For each of 14 films with (11-20) faces, the table shows the electron affinity and surface energy. These are calculated values (r2SCAN+D3(BJ), the unnamed code).

<table>
<tr><th>crystal</th><th>crystal structure</th><th>film</th><th>electron affinity (eV)</th><th>surface energy (J/m²)</th></tr>
<tr><td>GaInP2(11-20)</td><td>P3m1</td><td>8.0 Å</td><td>3.680</td><td>0.780</td></tr>
<tr><td>KClO3(11-20)</td><td>R3m</td><td>11.4 Å</td><td>1.004</td><td>0.266</td></tr>
<tr><td>CuScO2(11-20)</td><td>P6_3/mmc</td><td>6.5 Å</td><td>1.801</td><td>1.362</td></tr>
<tr><td>MgGeN2(11-20)</td><td>P3m1</td><td>4.9 Å</td><td>4.179</td><td>1.654</td></tr>
<tr><td>GaInAsP(11-20)</td><td>R3m</td><td>6.2 Å</td><td>4.614</td><td>0.879</td></tr>
<tr><td>Zn2SeS(11-20)</td><td>P3m1</td><td>5.8 Å</td><td>3.251</td><td>0.593</td></tr>
<tr><td>Zn2BeTeSe2(11-20)</td><td>P3m1</td><td>8.0 Å</td><td>3.244</td><td>0.560</td></tr>
<tr><td>InGaZnO4(11-20)</td><td>R3m</td><td>6.6 Å</td><td>4.385</td><td>1.396</td></tr>
<tr><td>InBiO3(11-20)</td><td>R3c</td><td>8.8 Å</td><td>3.552</td><td>1.257</td></tr>
<tr><td>ZnSiN2(11-20)</td><td>P3m1</td><td>13.8 Å</td><td>3.726</td><td>1.374</td></tr>
<tr><td>Li5NCl2(11-20)</td><td>R-3m</td><td>9.0 Å</td><td>1.503</td><td>0.726</td></tr>
<tr><td>ScGaCu2O4(11-20)</td><td>P-3m1</td><td>7.7 Å</td><td>3.060</td><td>1.318</td></tr>
<tr><td>ZnGeO3(11-20)</td><td>R-3</td><td>7.5 Å</td><td>4.867</td><td>1.540</td></tr>
<tr><td>LiTaO3(11-20)</td><td>R3c</td><td>7.7 Å</td><td>3.758</td><td>1.766</td></tr>
</table>

On the whole, the surface energy and the electron affinity rise together, though not in every case. The tendency does not hold for CuScO2(11-20) and GaInP2(11-20). With 1.362 J/m², CuScO2(11-20) has a higher surface energy than GaInP2(11-20) (0.780 J/m²), while its electron affinity, 1.801 eV, is smaller than that of GaInP2(11-20) (3.680 eV).